**Work function and density of states near the Fermi level of films with (110) faces**

Listed below are 9 films with (110) faces together with their work function and density of states near the Fermi level, each obtained from an SCAN calculation in GPAW. Prior to these calculations, all structures had been relaxed using PBE.

| crystal | crystal structure | film | work function (eV) | DOS within 0.2 eV of the Fermi level (states/eV per atom) |
|---|---|---|---|---|
| PtW2Si2Ge(110) | – | 9 Å, Pt at the surface | 5.096 | 0.6 |
| VAl(110) | P4/mmm | 15.1 Å | 4.343 | 0.6 |
| GaAlAs2(110) | P4/mmm | 13.4 Å | 4.798 | 0.5 |
| LiGa2Ru(110) | – | 11 Å, Ga at the surface | 4.307 | 0.4 |
| TaC(110) | rock salt | 14.3 Å | 4.091 | 0.3 |
| LiAg2Ge(110) | – | 9 Å, Ag at the surface | 4.312 | 0.3 |
| RuSi(110) | CsCl type | 12.5 Å | 4.971 | 0.3 |
| LiInAgGe(110) | – | 9 Å, In at the surface | 3.821 | 0.2 |
| ZrHfC2(110) | P4/mmm | 9.4 Å | 4.092 | 0.1 |

As a rule, though not without exceptions, the crystals with a larger work function are also those with a higher density of states near the Fermi level. RuSi(110) and VAl(110) illustrate an exception: the work function of RuSi(110) (4.971 eV) is larger than that of VAl(110) (4.343 eV), but the density of states near the Fermi level of RuSi(110) (0.3 states/eV per atom) is lower than that of VAl(110) (0.6 states/eV per atom). The densities of states near the Fermi level of VAl(110) and LiAg2Ge(110), at 0.6 states/eV per atom and 0.3 states/eV per atom, are well apart, even though their work functions are nearly equal at 4.343 eV and 4.312 eV.